Computed values of mean nearest-neighbour distance, Young's modulus and bulk modulus for crystals that contain sodium

The following table contains calculated mean nearest-neighbour distance, Young's modulus and bulk modulus for 9 crystals that contain sodium. The calculations used SevenNet-l3i5+D3(BJ) as implemented in SevenNet 0.13.0.

```
crystal      structure  mean nearest-neighbour distance (Å)  Young's modulus (GPa)  bulk modulus (GPa)
K3NaSe2          P-4m2                                3.189                   17.5                19.7
Na3AsSe3           R3c                                2.642                   26.9                25.0
Na4Li2CdBr8     I4/mmm                                2.843                   30.0                22.4
Na5Cl4F         I4/mmm                                2.561                   32.1                26.4
NaLi5CdBr8        Immm                                2.730                   38.3                27.5
CsRbNaScF6       F-43m                                2.284                   55.0                38.2
NaLi7O4             Cm                                1.941                  116.0                70.5
Na2NbBiO6           R3                                2.071                  143.2               125.2
BaNaHfNbO6       F-43m                                2.197                  243.7               172.9
```

The mean nearest-neighbour distance ranges from 1.941 Å for NaLi7O4 to 3.189 Å for K3NaSe2. In general, the mean nearest-neighbour distance is smaller where the bulk modulus is higher. BaNaHfNbO6 and NaLi7O4 are one exception. BaNaHfNbO6 has the higher bulk modulus of the two, 172.9 GPa compared with 70.5 GPa, while its mean nearest-neighbour distance, 2.197 Å, is larger than that of NaLi7O4, 1.941 Å.